Crystals of two elements compared by bulk modulus and maximum atomic spin moment

Here 8 crystals of two elements appear with their bulk modulus and maximum atomic spin moment, each computed with PBE using VASP.

| crystal | bulk modulus (GPa) | max. spin moment of an atom (μB) |
|---|---|---|
| Ni4N (Pm-3m) | 205 | 0.676 |
| MnCo3 (Pmmm) | 181 | 1.480 |
| Fe3Ge (Fm-3m) | 173 | 2.537 |
| CoCu3 (Cu3Au type) | 148 | 1.403 |
| MnRh (CsCl type) | 184 | 3.479 |
| Co2Ag (CdI2 type) | 146 | 1.721 |
| ErS (rock salt) | 68 | 2.311 |
| Fe3Si (Fm-3m) | 215 | 2.511 |

- The maximum atomic spin moment ranges from 0.676 μB for Ni4N to 3.479 μB for MnRh.
- Across these crystals, the maximum atomic spin moment does not follow the bulk modulus in any clear way.
- MnCo3 and MnRh have nearly the same bulk modulus (181 GPa and 184 GPa) but clearly different maximum atomic spin moments (1.480 μB and 3.479 μB).
- Of the crystals, 3 contain cobalt. Their mean maximum atomic spin moment is 1.535 μB, compared with 2.303 μB for the rest.